The values below are calculated with SevenNet-0 in SevenNet and cover the maximum zone-centre phonon frequency without LO shift, lattice parameter a, bulk modulus and elastic constant C11 of 10 crystals of space group Pm-3.

| crystal | max. phonon at Γ, no LO shift (cm⁻¹) | a (Å) | bulk modulus (GPa) | C11 (GPa) |
|---|---|---|---|---|
| Zr6ZnCo | 184.3 | 5.443 | 87 | 112.9 |
| Zr6ZnPt | 158.9 | 5.475 | 101 | 118.3 |
| Zr6ZnPd | 164.1 | 5.499 | 98 | 124.7 |
| Zr6ZnCu | 182.9 | 5.492 | 93 | 128.4 |
| V6SnSb | 217.7 | 4.952 | 151 | 209.5 |
| V6SnPb | 215.4 | 4.991 | 145 | 216.9 |
| V6GeSn | 223.7 | 4.868 | 163 | 220.3 |
| Nb6GaPb | 176.2 | 5.286 | 171 | 253.1 |
| Nb6GaPt | 185.4 | 5.206 | 177 | 262.9 |
| AlPtMo6 | 256.1 | 5.001 | 256 | 465.8 |

- Crystals with a higher elastic constant C11 tend to have a higher bulk modulus as well, although the trend is not strict.
- Zr6ZnCu departs from this trend: its elastic constant C11 is higher than that of Zr6ZnPt (128.4 GPa against 118.3 GPa), yet its bulk modulus is lower (93 GPa against 101 GPa).
- AlPtMo6 has the highest bulk modulus in the table (256 GPa), and Zr6ZnCo has the lowest bulk modulus (87 GPa).